Here we compare 6 crystals of space group I4_1/amd that contain indium in terms of their band gaps. The values were computed with LDA, using GPAW 26.7.0. All structures were first relaxed with r2SCAN and then used as they were. Only the mean atomic mass is not a calculated quantity here. It is determined by the chemical formula.

```
crystal	band gap (eV)	mean atomic mass (u)
LiInO2	1.9	38
LiInS2	0.8	46
LiInSe2	0.3	70
InCuSe2	0.0	84
InAgSe2	0.0	95
In	0.0	115
```

In the series LiInO2 1.9 eV, LiInS2 0.8 eV, LiInSe2 0.3 eV, only one element changes, moving down a group of the periodic table, and the band gap falls at every step. There is a general tendency for the mean atomic mass to be lower where the band gap is larger. If we separate out the 3 crystals that contain lithium, their mean band gap comes to 1.0 eV, while the rest average 0.0 eV.